Table of mean nearest-neighbour distance and minimum direct gap for crystals of space group C2/c

The mean nearest-neighbour distance and minimum direct gap of 19 crystals of space group C2/c are given below. These values come from calculations with PBEsol in the unnamed plane-wave code. The mean atomic masses require no calculation. They are taken from the formulas.

| crystal | mean nearest-neighbour distance (Å) | mean atomic mass (u) | minimum direct gap (eV) |
|---|---|---|---|
| Cd2As3I | 2.59 | 96.08 | 1.083 |
| SbS2 | 2.52 | 61.96 | 0.583 |
| Sr3Si2P4 | 2.51 | 49.21 | 0.970 |
| SiGe | 2.38 | 50.36 | 0.576 |
| Sc2InN3 | 2.22 | 41.13 | 1.487 |
| Ce3ZrO8 | 2.19 | 53.30 | 1.977 |
| Sc2GaN3 | 2.17 | 33.61 | 1.446 |
| Ca2In2O5 | 2.15 | 43.31 | 1.067 |
| LaBiO4 | 2.13 | 68.65 | 1.012 |
| BiO2 | 2.12 | 80.33 | 1.315 |
| YBiO4 | 2.10 | 60.31 | 0.849 |
| SbO2 | 2.01 | 51.25 | 2.354 |
| YNbO4 | 1.95 | 40.97 | 3.746 |
| NaMgGaO3 | 1.93 | 27.50 | 2.308 |
| AsO2 | 1.85 | 35.64 | 2.180 |
| Al2SiO5 | 1.78 | 20.26 | 5.794 |
| Ge2SnO6 | 1.78 | 40.00 | 2.341 |
| MgTeH2O5 | 1.55 | 25.99 | 2.463 |
| MgH2SeO5 | 1.48 | 20.59 | 3.681 |

The minimum direct gap ranges from 0.576 eV for SiGe to 5.794 eV for Al2SiO5. So Al2SiO5 has the largest value, and SiGe has the smallest. Compare any two crystals in the table. In most cases, the one with the larger mean nearest-neighbour distance has the smaller minimum direct gap. Sc2InN3 and YBiO4 run against this tendency. Although Sc2InN3 has the larger mean nearest-neighbour distance (2.22 Å, compared with 2.10 Å for YBiO4), its minimum direct gap of 1.487 eV is larger than the 0.849 eV of YBiO4. In the series AsO2 2.180 eV, SbO2 2.354 eV, BiO2 1.315 eV, one element steps down its group in the periodic table. The minimum direct gap changes direction along the way. A calculation like this cannot settle whether a crystal can be made. Several of the crystals here exist only on paper.